Below are 8 point defects in crystals that contain gallium. For each, the change in volume per atom, distance to the site's neighbours, maximum atomic spin moment and maximum gap near the Fermi level are given. The values come from PBEsol calculations in VASP.

```
crystal     crystal structure                      defect  change in volume (%)  mean distance to neighbours (Å)  max. spin moment of an atom (μB)  max. gap near the Fermi level (eV)
AlGa2In2P5                R3m  Ti-doped, cell of 30 atoms                 -1.17                           2.3842                               0.7                                0.45
GaBO3                    R-3c  Cd-doped, cell of 40 atoms                  3.86                           2.2054                               0.1                                3.85
GaInP2                    R3m  Ti-doped, cell of 28 atoms                 -1.13                           2.3884                               0.6                                1.04
ScGaO3                   C2/m                     5.56% N                  0.68                           2.0322                               0.5                                2.15
GaAl3N4                 P-43m   C-doped, cell of 32 atoms                  1.08                           1.9567                               0.2                                2.53
AlGaO3                    R32                    12.5% Ge                  1.18                           2.0716                               0.3                                3.05
Zn2Al3GaO8               R-3m  Cu-doped, cell of 28 atoms                 -0.08                           1.9623                               0.6                                2.46
GaNO4                     I-4  Cd-doped, cell of 24 atoms                  4.65                           2.1555                               0.1                                3.70
```

Cd-doped GaBO3 has the largest maximum gap near the Fermi level in the table, 3.85 eV. Ti-doped AlGa2In2P5 has the smallest maximum gap near the Fermi level, 0.45 eV. In most cases a larger change in volume per atom goes with a larger maximum gap near the Fermi level. This is a tendency, not a law. Not every pair fits. For ScGaO3 with 5.56% N the change in volume per atom is 0.68 % and the maximum gap near the Fermi level is 2.15 eV. For Cu-doped Zn2Al3GaO8 they are -0.08 % and 2.46 eV. The maximum gap near the Fermi level of ScGaO3 with 5.56% N is smaller, although its change in volume per atom is larger. Of the crystals listed, 5 contain oxygen. Mean maximum gap near the Fermi level: 3.04 eV. Mean for the remainder: 1.34 eV.